## Crystals of space group Pm that contain nitrogen and their effective hole mass, volume per atom and lattice parameter b

We calculated the effective hole mass, volume per atom and lattice parameter b of 6 crystals of space group Pm that contain nitrogen with PBE in SIESTA 5.4.2. The results are collected in the table below.

```
crystal       hole mass (mₑ)  volume per atom (Å³)  b (Å)
Sc6AlInN8               0.61                  11.4  3.189
Al2GaInN4               0.55                  12.3  3.254
Ga3InN4                 0.29                  12.9  3.313
AlGaIn2N4               0.27                  13.6  3.374
Si2GeSn3N8              1.63                  14.3  3.222
HfSi2GeSn2N8            1.57                  14.3  3.216
```

Of all crystals in the table, AlGaIn2N4 has the largest lattice parameter b and Sc6AlInN8 the smallest. Crystals with a larger lattice parameter b mostly have a smaller effective hole mass. This is a tendency, not a strict rule.

The tendency does not hold for Si2GeSn3N8 and Sc6AlInN8. For Si2GeSn3N8, the lattice parameter b is 3.222 Å and the effective hole mass is 1.63 mₑ. For Sc6AlInN8, they are 3.189 Å and 0.61 mₑ. So Si2GeSn3N8 has the larger lattice parameter b but the larger effective hole mass. Averaged over the 3 crystals that contain gallium, the lattice parameter b is 3.314 Å. Averaged over the rest, it is 3.209 Å.